**Crystals that contain palladium: mean nearest-neighbour distance and c-axis product of resistivity and mean free path**

All values in the table are calculated. They cover the mean nearest-neighbour distance and c-axis product of resistivity and mean free path of 13 crystals that contain palladium and come from r2SCAN runs in the unnamed code.

```
crystal    structure  mean nearest-neighbour distance (Å)  c-axis product of resistivity and mean free path (×10⁻¹⁶ Ω m²)
Cu3Pd         I4/mmm                                 2.59                                                            7.80
AuPd3         I4/mmm                                 2.80                                                            8.20
InPd         WC type                                 2.77                                                            9.12
AgPd2Sn       P4/mmm                                 2.80                                                           10.94
AuPdSn2        P-3m1                                 2.77                                                           12.87
InCuPd2        P-6m2                                 2.63                                                           12.97
InAgAuPd        P3m1                                 2.72                                                           13.64
AgPd2Sn        P-6m2                                 2.70                                                           16.30
InPd5            R32                                 2.78                                                           17.81
CuAuPdSn2       P3m1                                 2.65                                                           19.49
In3NiPd         P3m1                                 2.69                                                           20.32
MgPd3         I4/mmm                                 2.77                                                           20.53
SrPdAs      P6_3/mmc                                 2.76                                                           75.82
```

The c-axis product of resistivity and mean free path and the mean nearest-neighbour distance do not appear to be related here in any clear way.